## Calculated maximum shift of a host atom and outward shift of the neighbours for point defects in crystals that contain niobium

I calculated the maximum shift of a host atom and outward shift of the neighbours of 10 point defects in crystals that contain niobium with SevenNet-0 in SevenNet 0.13.0, and the results are in the table below.

| crystal | crystal structure | defect | max. shift of a host atom (Å) | mean outward shift of neighbours (Å) |
|---|---|---|---|---|
| TaNbO5 | Pmm2 | Ta-on-Nb antisite, cell of 28 atoms | 0.03 | −0.011 |
| NbAlFe2 | Heusler | Nb vacancy, cell of 31 atoms | 0.05 | −0.025 |
| KNbO3 | P4mm | Nb vacancy, cell of 29 atoms | 1.07 | −0.251 |
| TaNb4N5 | P-6m2 | N vacancy (site 3 of 3), cell of 39 atoms | 0.03 | 0.018 |
| HfNbCN | P3m1 | N vacancy, cell of 35 atoms | 0.12 | 0.031 |
| BaNb2PbO6 | Fm-3m | Pb-on-Nb antisite, cell of 30 atoms | 0.81 | 0.238 |
| NbAl6W | P4/mmm | Al vacancy (next to 8 Al, 2 Nb and 2 W), cell of 31 atoms | 0.24 | −0.051 |
| Nb | bcc | Nb vacancy, cell of 31 atoms | 0.11 | −0.107 |
| BaSrNb2O6 | P4/mmm | O vacancy (4-fold site), cell of 29 atoms | 0.08 | −0.079 |
| Ta3Nb2C5 | C2/m | Ta-on-Nb antisite, cell of 30 atoms | 0.02 | −0.017 |

Knowing the maximum shift of a host atom of one of these crystals doesn't tell you much about its outward shift of the neighbours. The maximum shift of a host atom ranges from 0.02 Å for the Ta-on-Nb antisite in Ta3Nb2C5 to 1.07 Å for the Nb vacancy in KNbO3.